# Calculated change in volume per atom, distance to the site's neighbours and substitution energy of point defects in crystals that contain silicon

The table below gives the change in volume per atom, distance to the site's neighbours and substitution energy of 11 point defects in crystals that contain silicon, calculated with PBEsol in the unnamed plane-wave code.

| crystal | crystal structure | defect | change in volume (%) | mean distance to neighbours (Å) | substitution energy (eV) |
|---|---|---|---|---|---|
| Fe11Si5 | Pm-3m | Co-doped, cell of 32 atoms | 0.12 | 2.3901 | −0.139 |
| TaIrSi | Pnma | Ru-doped, cell of 24 atoms | −0.12 | 2.3868 | 0.350 |
| SiGe3 | Pmn2_1 | In-doped, cell of 32 atoms | 1.77 | 2.5672 | 0.699 |
| Si2Ge | P-3m1 | As-doped, −1.2% biaxial strain in the (0001) plane, cell of 54 atoms | 0.31 | 2.4488 | 0.415 |
| Ca3SiO | Imma | P-doped, cell of 30 atoms | 6.97 | 2.5750 | 6.076 |
| PdPtSiGe | P2_1/m | Bi-doped, cell of 32 atoms | 2.79 | 2.8347 | 1.459 |
| Ti2Pt2SiGe | P-4m2 | Co-doped, cell of 24 atoms | −1.93 | 2.4233 | 1.038 |
| MnSiN2 | Pna2_1 | In-doped, cell of 32 atoms | 2.66 | 2.1019 | 4.117 |
| SiGe5N8 | Cc | C-doped, cell of 28 atoms | 0.79 | 1.8972 | 3.114 |
| ZrTiPd2Si4 | Pm | As-doped, cell of 32 atoms | 0.56 | 2.6378 | −0.028 |
| Cd2Si2As3P | C2 | Ge-doped, cell of 32 atoms | 0.98 | 2.4821 | 1.340 |

There is a general tendency for a larger change in volume per atom to be accompanied by a higher substitution energy. The tendency does not hold for As-doped ZrTiPd2Si4 and Co-doped Ti2Pt2SiGe. Here the crystal with the larger change in volume per atom, As-doped ZrTiPd2Si4 (0.56 % against −1.93 %), has the lower substitution energy (−0.028 eV against 1.038 eV). Of the crystals listed, P-doped Ca3SiO has the largest change in volume per atom (6.97 %) and Co-doped Ti2Pt2SiGe the smallest change in volume per atom (−1.93 %). Each defect is neutral. Its energy is given for exchange of atoms with the pure elements.